Crystals of three elements: calculated minimum direct gap and minimum optical phonon frequency

We calculated the minimum direct gap and minimum optical phonon frequency of 10 crystals of three elements with PBEsol, using the unnamed code, and collect the results in the table below.

```
crystal,structure,minimum direct gap (eV),min. optical phonon at Γ (cm⁻¹)
ScNbO4,P2/c,3.59,136.4
HfTiO4,Pc,3.00,126.6
RuTeSe,Pmn2_1,1.12,109.5
Mg5SeS4,C2/m,2.49,108.4
SiGe5N8,Pm,2.47,108.0
Mg2Ni3O8,P6_3mc,0.45,90.3
ZnIn2Se4,I-4,0.93,64.8
In4AsP3,Cm,0.29,46.9
Na6CdI8,Fm-3m,2.57,37.2
Ca3SiSe,Imma,0.42,-65.4
```

In general, the minimum optical phonon frequency increases with the minimum direct gap, so that a larger minimum direct gap mostly goes along with a higher minimum optical phonon frequency. For Na6CdI8 and RuTeSe the trend is reversed: Na6CdI8 has the larger minimum direct gap of the two (2.57 eV against 1.12 eV), while its minimum optical phonon frequency is lower (37.2 cm⁻¹ against 109.5 cm⁻¹). With a minimum optical phonon frequency of 136.4 cm⁻¹, ScNbO4 stands at the upper end of the range, while Ca3SiSe, at −65.4 cm⁻¹, marks the lower end. A mean minimum optical phonon frequency of 117.8 cm⁻¹ is found for the 3 crystals that contain oxygen, and one of 58.5 cm⁻¹ for all others. The phonon frequencies listed in the table follow the usual convention, in which an imaginary frequency is reported as a negative number. Any such value implies that the structure is unstable in this form.